# Calculated Fermi velocities for crystals that contain oxygen

Using Quantum ESPRESSO with WC, Fermi velocities were calculated for 7 crystals that contain oxygen. The table gives the results. The crystal structures were relaxed beforehand with PBEsol. Unlike the other columns, the mean atomic mass needs no calculation, only the formula.

```
crystal,structure,mean atomic mass (u),mean Fermi velocity (×10⁵ m/s)
InCuO2,P3m1,52.6,2.0
LiInO,P4/mmm,45.9,7.8
BaHfO2,R3m,87.0,2.0
CoPtO2,R-3m,71.5,6.7
GaCuO2,P3m1,41.3,1.4
NaMoO2,R-3m,37.7,6.5
AlWCO,P3m1,59.7,3.3
```

At 7.8 ×10⁵ m/s, the Fermi velocity of LiInO is the highest in the set, while GaCuO2 sits at the bottom with 1.4 ×10⁵ m/s. Here the Fermi velocity gives no useful hint about the mean atomic mass.